Here are 18 crystals that contain sulfur. The columns show transverse speed of sound, bulk modulus and volume per atom. These are calculated values. The method is Stillinger-Weber, and the program is LAMMPS.

| crystal | structure | transverse speed of sound (km/s) | bulk modulus (GPa) | volume per atom (Å³) |
|---|---|---|---|---|
| Cd3HgTe3S | R3m | 1.8 | 46.60 | 31.5 |
| Zn2Cd4Te5S | P1 | 2.0 | 51.13 | 30.3 |
| Cd4Te2SeS | Pm | 2.1 | 48.15 | 29.9 |
| Hg10TeSe8S | Cm | 1.5 | 51.76 | 28.3 |
| Hg4Se3S | Cm | 1.6 | 55.34 | 27.3 |
| Cd4TeS3 | P-43m | 2.5 | 55.77 | 27.0 |
| Zn3Te2S | P3m1 | 2.5 | 82.87 | 25.5 |
| CdHg4S5 | I-4m2 | 2.0 | 67.00 | 25.1 |
| CdHg3S4 | P-43m | 2.0 | 66.57 | 25.1 |
| CdS | P6_3mc | 2.9 | 61.08 | 24.8 |
| Zn3Hg5Se4S4 | Cm | 1.9 | 68.58 | 24.5 |
| ZnHg4S5 | R3m | 1.9 | 76.77 | 23.9 |
| ZnCd2HgS4 | Cm | 2.4 | 65.91 | 23.6 |
| Zn6Cd6TeSe2S9 | P31m | 2.8 | 73.22 | 23.4 |
| Zn2CdSe2S | P1 | 2.6 | 69.23 | 23.4 |
| Zn3TeS2 | I-4m2 | 2.5 | 89.93 | 22.8 |
| Zn2HgSeS2 | P3m1 | 2.1 | 77.12 | 22.6 |
| Zn4CdHgS6 | Pm | 2.5 | 82.32 | 21.5 |

Among these crystals, Zn3TeS2 has the highest bulk modulus. Cd3HgTe3S has the lowest one. Compare the volume per atom with the bulk modulus. Crystals with a larger volume per atom mostly have a lower bulk modulus. This is a tendency, not a rule. Zn3Te2S and ZnCd2HgS4 break this trend. Zn3Te2S has the larger volume per atom of the two, 25.5 Å³ against 23.6 Å³. Yet its bulk modulus is higher: 82.87 GPa against 65.91 GPa. 10 of the crystals contain zinc. Their mean bulk modulus is 73.71 GPa. For the others it is 56.53 GPa.